Below are the minimum direct gap and electron affinity of 6 films that contain zirconium. All values were calculated with PBEsol in SIESTA. The structures had been relaxed beforehand with r2SCAN.

```
crystal,crystal structure,film,minimum direct gap (eV),electron affinity (eV)
Zr2HfS6(11-20),P-3m1,9.4 Å,0.49,5.0
ZrHfSe4(010),P2_1/m,5.9 Å,0.61,4.3
ZrSiGe2O8(100),Cmmm,9.3 Å,0.97,5.9
ZrSeO(100),P4/nmm,9.1 Å,1.09,4.2
ZrHfO4(010),Pc,15.1 Å,3.54,3.4
ZrSiO4(110),I4_1/amd,9.4 Å,4.26,3.7
```

The electron affinity ranged from 3.4 eV for ZrHfO4(010) to 5.9 eV for ZrSiGe2O8(100). Crystals with a larger minimum direct gap mostly had a smaller electron affinity. ZrSiGe2O8(100) and Zr2HfS6(11-20) went against this. ZrSiGe2O8(100) had the larger minimum direct gap, 0.97 eV against 0.49 eV, but its electron affinity, 5.9 eV, was larger than the 5.0 eV of Zr2HfS6(11-20).